# Maximum atomic spin moment, lattice parameter c, formation energy and band gap across crystals of space group R3

We ran rev-vdW-DF2 calculations in VASP on 12 crystals of space group R3, and the table shows the resulting maximum atomic spin moment, lattice parameter c, formation energy and band gap.

| crystal | max. spin moment of an atom (μB) | c (Å) | formation energy (eV/atom) | band gap (eV) |
|---|---|---|---|---|
| MnPbCl6 | 2.80 | 15.956 | -1.113 | 1.18 |
| MnSiCl6 | 4.38 | 16.976 | -1.168 | 1.60 |
| MnGeCl6 | 4.37 | 17.188 | -1.009 | 0.75 |
| ScFeCl6 | 3.83 | 17.330 | -1.564 | 0.58 |
| NiSnCl6 | 1.42 | 17.375 | -0.969 | 1.34 |
| MnSnCl6 | 4.39 | 17.512 | -1.127 | 1.10 |
| Cr2Br3Cl3 | 2.88 | 17.660 | -1.146 | 1.42 |
| TiPtMoSe6 | 1.37 | 17.959 | -0.536 | 0.00 |
| MnFeBr6 | 3.58 | 17.966 | -0.788 | 0.00 |
| ZrPtMoSe6 | 1.45 | 18.219 | -0.600 | 0.00 |
| TiMnI6 | 4.19 | 19.673 | -0.934 | 0.26 |
| NiSnI6 | 1.17 | 19.848 | -0.561 | 0.34 |

The formation energy ranges from -1.564 eV/atom for ScFeCl6 up to -0.536 eV/atom for TiPtMoSe6. Crystals with a higher formation energy mostly have a smaller band gap, although the trend is not strict. The tendency does not hold for NiSnCl6 and ScFeCl6. Although the formation energy of NiSnCl6 is higher (-0.969 eV/atom against -1.564 eV/atom), its band gap is larger than that of ScFeCl6 (1.34 eV against 0.58 eV). The same happens with NiSnI6 and MnFeBr6: although the formation energy of NiSnI6 is higher (-0.561 eV/atom compared with -0.788 eV/atom), the band gap of NiSnI6 is larger, at 0.34 eV against 0.00 eV for MnFeBr6.